### Calculated formation energy, elastic constant C44, lattice parameter a and elastic constant C13 of crystals of space group R-3 that contain copper

Listed: 6 crystals of space group R-3 that contain copper, with their formation energy, elastic constant C44, lattice parameter a and elastic constant C13 from PET-OMat-S calculations in UPET 0.3.1.

| crystal | formation energy (eV/atom) | C44 (GPa) | a (Å) | C13 (GPa) |
|---|---|---|---|---|
| Al10CuW | −0.0401 | 20.3 | 4.9623 | 70.8 |
| Al10CuMo | −0.0809 | 20.9 | 4.9664 | 71.0 |
| TaAl10Cu | −0.0663 | 28.2 | 4.9986 | 61.7 |
| NiCu5Sn6 | −0.0648 | 41.7 | 7.1892 | 56.5 |
| FeCu5Sn6 | 0.0189 | 41.6 | 7.1915 | 44.7 |
| Cu5AgSn6 | −0.0019 | 29.5 | 7.3501 | 50.1 |

Crystals with a higher formation energy mostly have a lower elastic constant C13. Counterexample: Al10CuW and TaAl10Cu. Formation energy: −0.0401 eV/atom and −0.0663 eV/atom. Elastic constant C13: 70.8 GPa and 61.7 GPa. So Al10CuW has the higher formation energy and yet the higher elastic constant C13. For the 3 crystals that contain tin, the formation energy averages −0.0159 eV/atom. For the remaining crystals it averages −0.0624 eV/atom.